# Calculated volume per atom and band gap for crystals of space group Cmm2

Here we look at 7 crystals of space group Cmm2. For each one, the table gives the volume per atom and band gap as calculated with PBE using the unnamed plane-wave code.

| crystal | volume per atom (Å³) | band gap (eV) |
|---|---|---|
| Hf6Al2O15 | 11.7 | 3.22 |
| BAs | 13.9 | 1.12 |
| CaH8 | 14.7 | 1.09 |
| Si | 20.5 | 0.54 |
| In3Sb2As | 29.0 | 0.00 |
| KH3 | 15.7 | 0.00 |
| Mg3Sn2N2 | 25.8 | 0.00 |

As a general pattern, the volume per atom tends to be smaller where the band gap is larger. Some crystals may not follow it. Exceptions do occur, such as Si compared with KH3. With 0.54 eV against 0.00 eV, Si has the larger band gap, but its volume per atom (20.5 Å³) is larger than that of KH3 (15.7 Å³).